Below are PET-OMat-S results for 8 crystals that contain arsenic. The calculations were run in UPET 0.3.1 and give the elastic constant C33, lattice thermal conductivity at 300 K, formation energy and longitudinal speed of sound of each crystal.

| crystal | structure | C33 (GPa) | lattice thermal conductivity at 300 K (W/(m K)) | formation energy (eV/atom) | longitudinal speed of sound (km/s) |
|---|---|---|---|---|---|
| Hg2GeSnAs4 | I-4 | 69 | 1.02 | 0.02 | 3.5 |
| Ga2InSbAs2 | P3m1 | 99 | 4.86 | -0.17 | 3.9 |
| In7As6P | R3m | 97 | 17.57 | -0.23 | 4.0 |
| AlIn5As3P3 | P3m1 | 109 | 18.98 | -0.26 | 4.5 |
| Al3GaIn2As6 | P3m1 | 123 | 15.36 | -0.34 | 4.8 |
| Al2InAs3 | P3m1 | 121 | 19.56 | -0.37 | 4.9 |
| Al4As3P | R3m | 143 | 47.76 | -0.51 | 6.2 |
| B7Sb2As2P3 | R3m | 309 | 128.16 | 0.04 | 7.6 |

There is a tendency for longitudinal speed of sound and elastic constant C33 to move in the same direction. Crystals with a higher longitudinal speed of sound mostly show a higher elastic constant C33. In7As6P and Ga2InSbAs2 run against this trend. In7As6P has the higher longitudinal speed of sound (4.0 km/s against 3.9 km/s). Yet its elastic constant C33 is lower, at 97 GPa against 99 GPa. Splitting the table helps here. The 5 crystals that contain indium average 110 GPa in elastic constant C33, and the rest average 174 GPa. The elastic constant C33 of B7Sb2As2P3 is the highest in this set, at 309 GPa. At the other end, Hg2GeSnAs4 has an elastic constant C33 of 69 GPa.